### Results for crystals of space group R-3m that contain fluorine: effective electron mass, band gap and volume per atom

The effective electron mass, band gap and volume per atom of 19 crystals of space group R-3m that contain fluorine were computed in VASP at the PBEsol level and are listed here. The mean atomic mass column is derived from each formula rather than computed.

```
crystal     mean atomic mass (u)  electron mass (mₑ)  band gap (eV)  volume per atom (Å³)
Cs4AsF                    104.26                0.19           0.36                38.999
SrPbI2F2                   97.77                1.42           2.38                28.909
BaHgCl2F2                  74.47                0.84           2.26                25.108
CsIF2                      74.45                0.91           2.49                26.208
BaHgF4                     68.99                0.56           2.22                16.870
RbIF2                      62.59                1.35           2.53                24.297
AlGaAg6F12                 48.60                0.50           0.59                13.741
CsNaF2                     48.47                0.42           5.62                18.834
BaSr3F8                    46.01                0.50           6.71                16.896
Rb4LiF5                    44.38                0.49           5.62                19.050
BaCaF4                     42.23                0.50           6.37                16.460
YOF                        41.30                1.33           4.94                12.887
LiAgSb2F12                 36.64                0.71           1.77                17.292
KLiSb2F12                  32.35                1.03           5.01                18.511
K4LiF5                     25.83                0.56           6.12                16.438
Na4LiF5                    19.39                0.61           6.41                11.499
Li3AgH4F8                  17.79                0.70           3.10                 9.885
Na3Li2F5                   17.78                0.66           6.81                10.601
Li5Cl2F3                   16.26                0.72           4.59                11.273
```

In most pairs, the crystal with the higher mean atomic mass also has the larger volume per atom. The tendency fails for AlGaAg6F12 and KLiSb2F12. Although AlGaAg6F12 has the higher mean atomic mass, 48.60 u against 32.35 u, its volume per atom of 13.741 Å³ is smaller than the 18.511 Å³ of KLiSb2F12. Another case runs against the trend. BaHgF4 has a higher mean atomic mass than Rb4LiF5, 68.99 u against 44.38 u, but its volume per atom of 16.870 Å³ is smaller than the 19.050 Å³ of Rb4LiF5. For the rest of the table the mean volume per atom is 16.857 Å³, compared with 28.014 Å³ for the 3 crystals that contain caesium.